### Table: Fermi velocity, density, mean nearest-neighbour distance and formation energy for crystals that contain scandium

The table below lists the Fermi velocity, density, mean nearest-neighbour distance and formation energy of 15 crystals that contain scandium, which I calculated with r2SCAN in VASP.

```
crystal	structure	mean Fermi velocity (×10⁵ m/s)	density (g/cm³)	mean nearest-neighbour distance (Å)	formation energy (eV/atom)
Sc3Cu	Cu3Au type	1.29	4.03	3.0682	0.06
Sc3Zn	Cu3Au type	1.98	3.92	3.1079	-0.12
Sc3Hf	P-6m2	2.08	5.40	3.1691	0.01
LaSc3	Fm-3m	2.69	4.10	3.3033	0.07
ScHf2Nb	Pmm2	3.28	9.55	3.0456	0.08
ScNbH2	Pmmm	3.47	4.97	1.9522	-0.37
ScNi2Sn	Heusler	3.91	7.77	2.6922	-0.55
ScTaZnPt	P4mm	4.05	11.80	2.7874	-0.48
LiScAuSn	F-43m	4.41	8.25	2.8862	-0.55
ScCu2	I4/mmm	5.30	6.39	2.6571	-0.25
ScTe	rock salt	5.60	5.60	2.9466	-1.27
ScH2	fluorite	5.92	2.87	2.0660	-0.75
ScBi	rock salt	6.23	7.75	3.0069	-0.86
ScSe	rock salt	6.62	5.03	2.7341	-1.81
ScInAu2	Heusler	7.64	11.99	2.9205	-0.70
```

Where the formation energy is higher, the Fermi velocity is mostly lower. I would point to ScHf2Nb and Sc3Zn as a case that goes against this. Although ScHf2Nb has the higher formation energy (0.08 eV/atom, compared with -0.12 eV/atom), its Fermi velocity (3.28 ×10⁵ m/s) is higher than that of Sc3Zn (1.98 ×10⁵ m/s). Of the crystals in the table, ScInAu2 has the highest Fermi velocity (7.64 ×10⁵ m/s) and Sc3Cu the lowest (1.29 ×10⁵ m/s).